We calculated the band gaps of 9 crystals of space group C2/m with r2SCAN+rVV10, using VASP 6.6.1, and collected the results in the table below. We took structures that had already been relaxed with PBE+D3(BJ). The mean atomic mass in the table comes straight from the formula, not from the calculations.

| crystal | band gap (eV) | mean atomic mass (u) |
|---|---|---|
| ZrTiTe4 | 0.000 | 108 |
| ZrHf2Te2Se4 | 0.000 | 113 |
| TiSnSe4 | 0.000 | 80 |
| ZrSnSe4 | 0.000 | 88 |
| ZrHfSe4 | 0.405 | 98 |
| HfSnSe4 | 0.577 | 102 |
| ZrHf2S6 | 1.054 | 71 |
| SiSn3S8 | 1.417 | 53 |
| LiPH2O2 | 5.549 | 12 |

On average, the band gap is 0.196 eV for the 5 crystals that contain selenium and 2.005 eV for all others. Broadly speaking, the crystals whose band gap is larger are the ones whose mean atomic mass is lower. One exception is HfSnSe4 compared with TiSnSe4: HfSnSe4 has the larger band gap of the two (0.577 eV against 0.000 eV), yet its mean atomic mass is higher (102 u against 80 u).